# Computed density and volume per atom, crystals that contain silicon

The table lists the density and volume per atom of 16 crystals that contain silicon, calculated with PET-MAD-S 1.6 in UPET. Unlike the other values, the mean atomic mass comes directly from the formula.

| crystal | structure | density (g/cm³) | volume per atom (Å³) | mean atomic mass (u) |
|---|---|---|---|---|
| TaWSi | Ima2 | 14.36 | 15.140 | 130.96 |
| LaAu2Si2 | I4/mmm | 10.04 | 19.483 | 117.80 |
| ZrTaSiC | R3m | 8.67 | 14.948 | 78.07 |
| ZrTaWSi6 | P2 | 7.91 | 14.562 | 69.39 |
| BaZn2Si2 | Imm2 | 5.28 | 20.393 | 64.85 |
| SiGe2 | C2/c | 4.38 | 21.883 | 57.78 |
| CoPdSi2 | P2_1 | 7.50 | 12.261 | 55.38 |
| V6GaSi | Pm-3 | 6.37 | 13.140 | 50.43 |
| Cd3Si3B2C2 | P-6m2 | 5.43 | 14.277 | 46.71 |
| ZrVMoSi6 | P2 | 5.36 | 13.998 | 45.18 |
| Si4Ge | Imma | 2.98 | 20.638 | 36.99 |
| CuSi2P3 | P3m1 | 3.30 | 17.834 | 35.44 |
| Si7Ge | R3 | 3.00 | 18.648 | 33.65 |
| Si3SnO8 | P3m1 | 2.37 | 19.340 | 27.58 |
| Si2C | Imma | 3.08 | 12.269 | 22.73 |
| SiO2 | C222_1 | 2.24 | 14.831 | 20.03 |

The largest volume per atom belongs to SiGe2 with 21.883 Å³, the smallest volume per atom to CoPdSi2 with 12.261 Å³. Across these crystals, the density varies without a clear dependence on the volume per atom. The relation used here is density = mean atomic mass / volume per atom, with u and Å³ as units and a factor of 1.6605 to reach g/cm³. The 3 crystals that contain germanium have a mean volume per atom of 20.390 Å³, the others one of 15.575 Å³. The volume per atom hardly separates LaAu2Si2 (19.483 Å³) from Si3SnO8 (19.340 Å³), while the density does, with 10.04 g/cm³ against 2.37 g/cm³.

The calculations say nothing about whether all of these crystals can be prepared. A number of them are purely hypothetical so far.